**Formation energy, volume per atom and density computed for crystals that contain tungsten**

This file covers 8 crystals that contain tungsten. Their formation energy, volume per atom and density are results of calculations with PBE in the unnamed plane-wave code, not measured values.

| crystal | formation energy (eV/atom) | volume per atom (Å³) | density (g/cm³) |
|---|---|---|---|
| HfTiW2O8 (Cmm2) | -2.458 | 11.644 | 8.581 |
| HfW5N6 (P-31m) | -0.368 | 10.459 | 15.635 |
| LaWSb3 (Pbcm) | -0.350 | 26.204 | 8.720 |
| WS3 (Cmce) | -0.351 | 28.697 | 4.051 |
| WMoN2 (P-6m2) | -0.285 | 10.133 | 12.610 |
| Li6WSnS8 (P-42m) | -0.885 | 28.147 | 2.215 |
| Fe2WB3 (Amm2) | -0.314 | 8.991 | 10.095 |
| Ti3WSi8 (Cm) | -0.404 | 14.268 | 5.355 |

Within the table, the volume per atom is largest for WS3, at 28.697 Å³, and smallest for Fe2WB3, at 8.991 Å³. A larger volume per atom goes, for most of the crystals, with a lower density. HfW5N6 and Fe2WB3 run against the tendency: with a volume per atom of 10.459 Å³ against 8.991 Å³, HfW5N6 has the larger volume per atom, whereas its density, 15.635 g/cm³ against 10.095 g/cm³, is higher. Density is the mean atomic mass divided by the volume per atom. For HfW5N6 the first is 98 u and for Fe2WB3 it is 55 u, and this heavier average mass makes HfW5N6 denser than Fe2WB3 despite its larger volume per atom.

PBE usually gives volumes slightly larger than measured, and so densities slightly too low.